**Computed formation energy and mean nearest-neighbour distance of crystals of space group Cm**

For 9 crystals of space group Cm, the formation energy and mean nearest-neighbour distance were calculated with SevenNet-0 in SevenNet and collected in the table below.

<table>
<tr><th>crystal</th><th>formation energy (eV/atom)</th><th>mean nearest-neighbour distance (Å)</th></tr>
<tr><td>AlGa4P5</td><td>-0.471</td><td>2.38</td></tr>
<tr><td>La2TaSbO8</td><td>-2.846</td><td>2.05</td></tr>
<tr><td>AlGa5Sb5N</td><td>-0.035</td><td>2.47</td></tr>
<tr><td>ZnGeO3</td><td>-1.454</td><td>1.85</td></tr>
<tr><td>MgSn4Se2S3</td><td>-0.591</td><td>2.73</td></tr>
<tr><td>ZrHf4W3C8</td><td>-0.623</td><td>2.24</td></tr>
<tr><td>In4AsP3</td><td>-0.218</td><td>2.58</td></tr>
<tr><td>Ga4AsP3</td><td>-0.409</td><td>2.39</td></tr>
<tr><td>Al4AsP3</td><td>-0.611</td><td>2.39</td></tr>
</table>

- AlGa5Sb5N came out with the highest formation energy (-0.035 eV/atom), while La2TaSbO8 had the lowest (-2.846 eV/atom).
- Where the formation energy was higher, the mean nearest-neighbour distance was mostly larger too.
- AlGa5Sb5N and MgSn4Se2S3 did not fit this. The formation energy of AlGa5Sb5N was higher (-0.035 eV/atom against -0.591 eV/atom), but its mean nearest-neighbour distance, 2.47 Å, was smaller than the 2.73 Å of MgSn4Se2S3.
- The 3 crystals that contain gallium averaged -0.305 eV/atom in formation energy, while all other crystals averaged -1.057 eV/atom.

Calculations of this kind do not show whether a crystal can be made, and some of the crystals here exist only on paper.